Using VASP 6.6.1 and PBE, we calculated the volume per atom and density for 10 crystals of three elements, and the table shows the results.

```
crystal   structure  volume per atom (Å³)  density (g/cm³)
GaGeO4        P-6m2                 12.03             4.75
Sc3ZrF2        Pmmm                 21.44             3.41
HoAuCl4       F-43m                 22.10             6.31
Tb2GeO        I-4m2                 22.35             7.55
CdSb2C        P-4m2                 25.00             6.11
Sn2Bi3O3     I4/mmm                 25.41             7.45
ZrSn2S3      I4/mmm                 25.94             4.53
In3SbAs2     P6_3mc                 31.90             5.34
KZnI3          P4mm                 43.11             3.74
Ba4YW        P4/mmm                 48.61             4.68
```

Sorting the crystals by density does not bring any clear order to their volumes per atom. A handy rule links these quantities. Density equals the mean atomic mass over the volume per atom, and if the mass is in u and the volume in Å³, a factor of 1.6605 converts the result to g/cm³. On average, the density is 6.58 g/cm³ for the 3 crystals that contain oxygen and 4.87 g/cm³ for the others. No crystal in the table exceeds the density of Tb2GeO, at 7.55 g/cm³, and none falls below that of Sc3ZrF2, at 3.41 g/cm³. GaGeO4 and Ba4YW have nearly the same density, 4.75 g/cm³ and 4.68 g/cm³, but clearly different volumes per atom: 12.03 Å³ against 48.61 Å³.

Volumes from PBE tend to be a little larger than measured, which makes the densities come out slightly low.